Table of effective hole mass and band gap for crystals that contain oxygen

The table lists effective hole mass and band gap for 9 crystals that contain oxygen. All values were calculated at the PBE level with SIESTA. Before the property calculations, each structure was relaxed with PBEsol. Measured band gaps are usually larger than those obtained with PBE. Whether each crystal can be synthesised is not determined by calculations of this kind, and some of them are hypothetical.

```
crystal             hole mass (mₑ)  band gap (eV)
Ti2SnPbO6 (P4/mmm)           0.346          1.012
Ba2WPbO6 (I4/m)              0.417          2.016
ZrTiPb2O6 (P2_1/c)           0.586          1.357
Mg6ZnO7 (C2/m)               1.348          3.788
Ga2O3 (R-3c)                 1.391          2.660
Nb2O5 (Cmmm)                 2.014          1.449
Ti3SiO8 (C2/m)               2.155          1.444
AlInCdO4 (R3m)               2.687          1.074
LaScTa2O8 (Cm)               4.133          3.319
```

There is no evident relation between band gap and effective hole mass among these crystals.